Surface energy and mean nearest-neighbour distance in a set of films with (11-20) faces

Using LAMMPS 22 Jul 2025 with MEAM, we calculated the surface energy and mean nearest-neighbour distance for 19 films with (11-20) faces. The table shows what came out.

```json
[
  {"crystal": "MgAl2(11-20)", "crystal structure": "P-3m1", "film": "5.9 Å", "surface energy (J/m²)": 0.8, "mean nearest-neighbour distance (Å)": 2.829},
  {"crystal": "Li(11-20)", "crystal structure": "R-3m", "film": "4.6 Å", "surface energy (J/m²)": 0.4, "mean nearest-neighbour distance (Å)": 3.020},
  {"crystal": "CuPt(11-20)", "crystal structure": "R-3m", "film": "5.5 Å", "surface energy (J/m²)": 2.0, "mean nearest-neighbour distance (Å)": 2.517},
  {"crystal": "Ir(11-20)", "crystal structure": "hcp", "film": "8.3 Å", "surface energy (J/m²)": 3.0, "mean nearest-neighbour distance (Å)": 2.705},
  {"crystal": "NiCu3(11-20)", "crystal structure": "R-3m", "film": "7.5 Å", "surface energy (J/m²)": 1.5, "mean nearest-neighbour distance (Å)": 2.462},
  {"crystal": "FePt(11-20)", "crystal structure": "R-3m", "film": "4.0 Å", "surface energy (J/m²)": 2.6, "mean nearest-neighbour distance (Å)": 2.533},
  {"crystal": "Fe5Ni(11-20)", "crystal structure": "R-3m", "film": "7.8 Å", "surface energy (J/m²)": 1.0, "mean nearest-neighbour distance (Å)": 2.340},
  {"crystal": "CoNi(11-20)", "crystal structure": "R-3m", "film": "3.7 Å", "surface energy (J/m²)": 2.0, "mean nearest-neighbour distance (Å)": 2.384},
  {"crystal": "Si3C(11-20)", "crystal structure": "P3m1", "film": "5.1 Å", "surface energy (J/m²)": 1.9, "mean nearest-neighbour distance (Å)": 1.969},
  {"crystal": "Ag(11-20)", "crystal structure": "R-3m", "film": "7.1 Å", "surface energy (J/m²)": 1.0, "mean nearest-neighbour distance (Å)": 2.777},
  {"crystal": "NiPt(11-20)", "crystal structure": "WC type", "film": "6.7 Å", "surface energy (J/m²)": 2.0, "mean nearest-neighbour distance (Å)": 2.493},
  {"crystal": "Al3Ni(11-20)", "crystal structure": "R-3m", "film": "8.6 Å", "surface energy (J/m²)": 1.1, "mean nearest-neighbour distance (Å)": 2.551},
  {"crystal": "NiCu(11-20)", "crystal structure": "R-3m", "film": "7.4 Å", "surface energy (J/m²)": 1.7, "mean nearest-neighbour distance (Å)": 2.452},
  {"crystal": "Rh(11-20)", "crystal structure": "hcp", "film": "6.8 Å", "surface energy (J/m²)": 2.9, "mean nearest-neighbour distance (Å)": 2.665},
  {"crystal": "FePd(11-20)", "crystal structure": "R-3m", "film": "9.5 Å", "surface energy (J/m²)": 2.0, "mean nearest-neighbour distance (Å)": 2.590},
  {"crystal": "AlN(11-20)", "crystal structure": "wurtzite", "film": "11.0 Å", "surface energy (J/m²)": 1.8, "mean nearest-neighbour distance (Å)": 1.879},
  {"crystal": "Li5Mg(11-20)", "crystal structure": "P-6m2", "film": "6.1 Å", "surface energy (J/m²)": 0.5, "mean nearest-neighbour distance (Å)": 2.928},
  {"crystal": "Cu2Pt(11-20)", "crystal structure": "P-3m1", "film": "6.7 Å", "surface energy (J/m²)": 1.7, "mean nearest-neighbour distance (Å)": 2.504},
  {"crystal": "CoPt(11-20)", "crystal structure": "WC type", "film": "8.0 Å", "surface energy (J/m²)": 2.3, "mean nearest-neighbour distance (Å)": 2.569}
]
```

Ir(11-20) has the highest surface energy here, 3.0 J/m², while Li(11-20) has the lowest surface energy, 0.4 J/m². Sorting by surface energy leaves the mean nearest-neighbour distance without a clear pattern.